I calculated the mean nearest-neighbour distance and surface energy of 10 films that contain scandium with PET-OMAD-S, using UPET, and put the results in the table below.

| crystal | crystal structure | film | mean nearest-neighbour distance (Å) | surface energy (J/m²) |
|---|---|---|---|---|
| ScTaB2(100) | Pmn2_1 | 9.4 Å | 2.0640 | 2.9 |
| Sc2GaN3(110) | I4/mmm | 4.4 Å | 2.1043 | 1.1 |
| Sc2ZnPt(110) | Heusler | 4.6 Å | 2.6265 | 1.2 |
| ScNbC2(11-20) | R-3m | 6.3 Å | 2.0782 | 3.0 |
| ScGe(010) | Cmcm | 10.1 Å | 2.6891 | 1.1 |
| ScAuSi(11-20) | P-6m2 | 4.2 Å | 2.5979 | 1.5 |
| Sc2CuGeN4(11-20) | P-6m2 | 5.1 Å | 1.9179 | 1.2 |
| ScAlInN3(11-20) | P3m1 | 7.8 Å | 2.0690 | 2.2 |
| ScTlSe2(11-20) | R-3m | 3.9 Å | 2.6956 | 0.4 |
| Sc2GeTe4(100) | I-4m2 | 8.9 Å | 2.7900 | 0.3 |

I get the largest mean nearest-neighbour distance for Sc2GeTe4(100), 2.7900 Å, and the smallest mean nearest-neighbour distance for Sc2CuGeN4(11-20), 1.9179 Å. In general, the mean nearest-neighbour distance goes down as the surface energy goes up. Where the surface energy is higher, the mean nearest-neighbour distance tends to be smaller. It doesn't hold for every pair. For ScNbC2(11-20) I get a surface energy of 3.0 J/m² and a mean nearest-neighbour distance of 2.0782 Å, for Sc2CuGeN4(11-20) a surface energy of 1.2 J/m² and a mean nearest-neighbour distance of 1.9179 Å, so ScNbC2(11-20) has the higher surface energy but its mean nearest-neighbour distance is larger.